### Calculated volume per atom, density of states near the Fermi level, product of resistivity and mean free path and Drude plasma energy of crystals of space group Pmm2

This table gives the volume per atom, density of states near the Fermi level, product of resistivity and mean free path and Drude plasma energy for 7 crystals of space group Pmm2. The values come from calculations with PBEsol, done in VASP 6.6.1.

\begin{tabular}{lrrrr}
\hline
crystal & volume per atom (Å³) & DOS within 0.2 eV of the Fermi level (states/eV per atom) & resistivity × mean free path (×10⁻¹⁶ Ω m²) & Drude plasma energy (eV) \\
\hline
Fe3Co & 9.80 & 1.39 & 4.53 & 6.0 \\
Co2NiAg & 12.04 & 1.17 & 7.95 & 5.8 \\
TiCo2Ag & 13.13 & 0.94 & 11.06 & 3.5 \\
NiCu3 & 11.07 & 0.54 & 8.05 & 5.8 \\
In3Au & 22.47 & 0.43 & 7.20 & 9.7 \\
AlCu3 & 12.09 & 0.28 & 8.41 & 7.7 \\
Ag3Au & 16.72 & 0.25 & 9.25 & 8.2 \\
\hline
\end{tabular}

At the top of the range in density of states near the Fermi level stands Fe3Co, with 1.39 states/eV per atom. At the bottom stands Ag3Au, with 0.25 states/eV per atom. The table shows an inverse link. A higher density of states near the Fermi level mostly comes with a smaller volume per atom. Co2NiAg does not fit the pattern when set beside NiCu3. Its density of states near the Fermi level is higher (1.17 states/eV per atom against 0.54 states/eV per atom). Its volume per atom is larger (12.04 Å³ against 11.07 Å³). The 3 crystals that contain cobalt have a mean density of states near the Fermi level of 1.17 states/eV per atom. For the others, the mean is 0.38 states/eV per atom.